Table of lattice parameter a and density for crystals of the CdI2 type

The table lists 8 crystals of the CdI2 type together with their lattice parameter a and density, as calculated with HSE06 in the unnamed plane-wave code. The mean atomic mass is given by the formula of each crystal and is not an output of the calculations.

```
crystal  mean atomic mass (u)   a (Å)  density (g/cm³)
Ti2C                    35.91  3.0405              4.6
Ta2C                   124.64  3.1045             15.1
Hf2C                   123.00  3.2830             12.3
Zr2C                    64.82  3.3162              6.2
CoTe2                  104.71  3.7621              7.7
SiTe2                   94.43  3.7654              5.3
NiTe2                  104.63  3.8454              7.6
AsTe2                  110.04  4.1657              6.7
```

Knowing the lattice parameter a of a crystal in this table tells us little about its density. Along Ti2C 3.0405 Å, Zr2C 3.3162 Å, Hf2C 3.2830 Å, where only one element moves down its group, the lattice parameter a shows no steady trend. Of the crystals in the table, AsTe2 has the largest lattice parameter a, at 4.1657 Å, and Ti2C the smallest, at 3.0405 Å. Hf2C and Zr2C have almost the same lattice parameter a (3.2830 Å and 3.3162 Å), but their density differs clearly, 12.3 g/cm³ against 6.2 g/cm³.